Table of Debye temperature, bulk modulus and volume per atom for crystals that contain germanium

Below are 7 crystals that contain germanium. For each one, UPET calculations at the PET-OMat-S level give the Debye temperature, bulk modulus and volume per atom shown.

| crystal | elastic Debye temperature (K) | bulk modulus (GPa) | volume per atom (Å³) |
|---|---|---|---|
| SiGe4Sn3C8 (Fmm2) | 613 | 149.3 | 13.437 |
| Cr6GeSn (P-6m2) | 427 | 168.1 | 13.273 |
| Ti4PdPt3Ge4 (P-43m) | 316 | 150.6 | 17.836 |
| Nb3Ru3Si2GeSn (Pm) | 339 | 157.1 | 17.389 |
| Mg3CdGe2 (Pn-3m) | 292 | 44.1 | 22.560 |
| Ge6Te3Se2S (C2/m) | 268 | 50.9 | 24.467 |
| Ti3CoPt2Si2Ge (Amm2) | 400 | 174.2 | 14.678 |

The volume per atom is largest for Ge6Te3Se2S, at 24.467 Å³, and smallest for Cr6GeSn, at 13.273 Å³. Sort the table by volume per atom, and the Debye temperature mostly decreases along it. Compare SiGe4Sn3C8 and Cr6GeSn: the volume per atom is 13.437 Å³ for SiGe4Sn3C8 and 13.273 Å³ for Cr6GeSn, while the Debye temperature is 613 K and 427 K. So SiGe4Sn3C8 has the larger volume per atom but a higher Debye temperature. The mean volume per atom is 14.700 Å³ for the 3 crystals that contain tin and 19.885 Å³ for the rest.